# Point defects in crystals that contain zirconium: gap between filled and empty levels and outward shift of the neighbours

Below are 7 point defects in crystals that contain zirconium with their gap between filled and empty levels and outward shift of the neighbours. The values come from calculations with LDA, run in CP2K.

| crystal | crystal structure | defect | gap between filled and empty levels (eV) | mean outward shift of neighbours (Å) |
|---|---|---|---|---|
| ZrSnSe2S2 | P3m1 | Zr-on-Sn antisite, cell of 24 atoms | 0.018 | −0.02 |
| ZrSe2 | CdI2 type | Se-on-Zr antisite, cell of 27 atoms | 0.175 | −0.05 |
| ZrO2 | P2_1/c | O vacancy (3-fold site), cell of 23 atoms | 0.440 | 0.00 |
| ZrTiO4 | Pmc2_1 | O vacancy (next to 1 Ti and 2 Zr), cell of 23 atoms | 0.455 | −0.05 |
| ZrSnS4 | P-3m1 | S-on-Sn antisite, cell of 24 atoms | 0.535 | −0.09 |
| ZrSn3O8 | Immm | O vacancy (site 1 of 3), cell of 23 atoms | 0.559 | −0.06 |
| ZrSi2Ge2SnN8 | Pm | Si-on-Ge antisite (site 2 of 2), cell of 28 atoms | 2.274 | −0.07 |

The largest value of the outward shift of the neighbours is 0.00 Å, for the O vacancy in ZrO2. The smallest is −0.09 Å, for the S-on-Sn antisite in ZrSnS4. Crystals with a larger outward shift of the neighbours mostly have a smaller gap between filled and empty levels. The O vacancy in ZrO2 is an exception. Its outward shift of the neighbours is larger than that of the Zr-on-Sn antisite in ZrSnSe2S2 (0.00 Å against −0.02 Å). But its gap between filled and empty levels is larger: 0.440 eV against 0.018 eV. Among the crystals, 4 contain tin. On average, their outward shift of the neighbours is −0.06 Å. The remaining crystals average −0.03 Å.